# Results for crystals of space group P-42m: band gap and lattice parameter c

Calculations with rev-vdW-DF2, carried out in CP2K 2026.2, gave the band gap and lattice parameter c of 8 crystals of space group P-42m shown in the table.

```
crystal	band gap (eV)	c (Å)
Cu2WS4	1.3	5.204
Si6SnPb	0.0	5.864
YAl2InN4	1.2	4.918
Si6SnC	0.0	5.262
Al2GaInN4	1.7	4.593
TaCuAg2Te4	1.1	6.047
MgCd5As4	0.0	6.415
Si6GeSn	0.2	5.654
```

On the whole, the band gap and the lattice parameter c moved in opposite directions: crystals whose band gap was larger mostly had a smaller lattice parameter c. The trend was broken by TaCuAg2Te4 and Si6SnC: although the band gap was larger for TaCuAg2Te4 (1.1 eV) than for Si6SnC (0.0 eV), the lattice parameter c of TaCuAg2Te4 was larger, at 6.047 Å against 5.262 Å. The largest lattice parameter c in the set belonged to MgCd5As4, at 6.415 Å, while Al2GaInN4 had the smallest lattice parameter c, at 4.593 Å.